### Calculated density of states near the Fermi level and Fermi velocity of crystals of space group Cmmm

Table 1 gives calculated values of density of states near the Fermi level and Fermi velocity for 8 crystals of space group Cmmm. The calculations used LDA and were run in Elk 10.4.9. Before these calculations, all structures had been relaxed with PBE. Unlike the other columns, the mean atomic mass comes from the formula alone.

| crystal | mean atomic mass (u) | DOS within 0.2 eV of the Fermi level (states/eV per atom) | mean Fermi velocity (×10⁵ m/s) |
|---|---|---|---|
| NbV | 72 | 1.6 | 4.02 |
| TaW | 182 | 0.7 | 6.53 |
| TiNb | 70 | 1.7 | 3.59 |
| NbRe | 140 | 0.6 | 6.92 |
| TaMo | 138 | 0.7 | 6.70 |
| TiW | 116 | 1.4 | 4.01 |
| NbMo | 94 | 0.6 | 7.61 |
| NbW | 138 | 0.6 | 7.37 |

NbMo shows the highest Fermi velocity in the table, with 7.61 ×10⁵ m/s. TiNb lies at the other end, with 3.59 ×10⁵ m/s. Crystals with a higher density of states near the Fermi level tend to have a lower Fermi velocity. The trend does not hold for NbV relative to TiW. The density of states near the Fermi level is higher for NbV (1.6 states/eV per atom) than for TiW (1.4 states/eV per atom). The Fermi velocity of NbV (4.02 ×10⁵ m/s) is nonetheless higher than that of TiW (4.01 ×10⁵ m/s).